For 7 point defects in crystals that contain gallium, the table gives the gap between filled and empty levels, outward shift of the neighbours and maximum shift of a host atom. These are calculated values, obtained with r2SCAN in the unnamed plane-wave code.

| crystal | crystal structure | defect | gap between filled and empty levels (eV) | mean outward shift of neighbours (Å) | max. shift of a host atom (Å) |
|---|---|---|---|---|---|
| Ga2InP3 | P6_3mc | Ga vacancy (site 1 of 2), cell of 35 atoms | 0.000 | -0.13 | 0.5 |
| AlGaInSb2P | C222_1 | P vacancy, cell of 23 atoms | 0.000 | -0.09 | 0.9 |
| Al2Ga3InN6 | Cm | Al-on-Ga antisite (site 1 of 3), cell of 36 atoms | 2.350 | -0.05 | 0.1 |
| ScGaN2 | P-4m2 | N vacancy, cell of 31 atoms | 0.311 | -0.06 | 0.1 |
| Al2GaInN4 | P-42m | In-on-Al antisite, cell of 32 atoms | 2.124 | 0.21 | 0.2 |
| AlGaCu2Se4 | I-4 | Al vacancy, cell of 39 atoms | 0.000 | -0.11 | 0.1 |
| Ga2Se2S | Imm2 | Se-on-S antisite, cell of 45 atoms | 1.688 | 0.04 | 0.1 |

Crystals with a larger outward shift of the neighbours mostly have a larger gap between filled and empty levels as well, though the trend is not strict. One exception is the In-on-Al antisite in Al2GaInN4, with an outward shift of the neighbours of 0.21 Å and a gap between filled and empty levels of 2.124 eV, compared with the Al-on-Ga antisite in Al2Ga3InN6, with an outward shift of the neighbours of -0.05 Å and a gap between filled and empty levels of 2.350 eV. Its outward shift of the neighbours is larger, but its gap between filled and empty levels is smaller. Crystals that contain nitrogen, 3 in this table, average 1.595 eV in gap between filled and empty levels, while the others average 0.422 eV.